# Calculated elastic constant C44, mean nearest-neighbour distance and Poisson's ratio of crystals that contain chromium

For 9 crystals that contain chromium we calculated the elastic constant C44, mean nearest-neighbour distance and Poisson's ratio with PET-OMat-S, running UPET, and the results are summarised below.

```
crystal,C44 (GPa),mean nearest-neighbour distance (Å),Poisson's ratio
CrPtTe2 (P-3m1),10.0,2.81,0.4146
VCr (CsCl type),19.6,2.52,0.4073
TiCrN (P3m1),46.8,2.00,0.3022
Cr6GaPb (Pm-3),56.1,2.22,0.3157
CrMoO6 (P4/mmm),57.5,1.88,0.2051
TiVCrN3 (P-3m1),159.1,2.06,0.2789
Cr2WMoN4 (P3m1),176.2,2.08,0.2313
NbCrC2 (P-6m2),177.6,2.12,0.2312
CrWP2 (P3m1),197.8,2.38,0.2329
```

In most cases a crystal with a larger mean nearest-neighbour distance also has a higher Poisson's ratio. Compare NbCrC2 and TiCrN: 2.12 Å against 2.00 Å for the mean nearest-neighbour distance, but 0.2312 against 0.3022 for the Poisson's ratio, so the Poisson's ratio of NbCrC2 is lower despite its larger mean nearest-neighbour distance. Of these crystals, CrPtTe2 has the largest mean nearest-neighbour distance, at 2.81 Å, whilst CrMoO6 has the smallest mean nearest-neighbour distance, at 1.88 Å.